Each of the 7 crystals with the half-Heusler structure that contain platinum below is given with its density and volume per atom. These were calculated with LDA in ABINIT.

```
crystal,density (g/cm³),volume per atom (Å³)
TaTlPt,16.24,19.78
TaGaPt,14.11,17.49
TaInPt,14.09,19.28
TaAlPt,12.63,17.66
NbInPt,11.48,19.42
YPtBi,11.40,23.93
NbGaPt,11.26,17.59
```

The volume per atom and the density show no clear relation here. The density follows from two numbers: the mean atomic mass and the volume per atom. Divide the first by the second. For u and Å³, the factor 1.6605 converts to g/cm³. TaGaPt and NbGaPt nearly match in volume per atom, at 17.49 Å³ and 17.59 Å³. They differ clearly in density, at 14.11 g/cm³ and 11.26 g/cm³. The volume per atom is largest for YPtBi (23.93 Å³) and smallest for TaGaPt (17.49 Å³). Going down the group in TaAlPt 17.66 Å³, TaGaPt 17.49 Å³, TaInPt 19.28 Å³, TaTlPt 19.78 Å³, the volume per atom does not change in one direction throughout.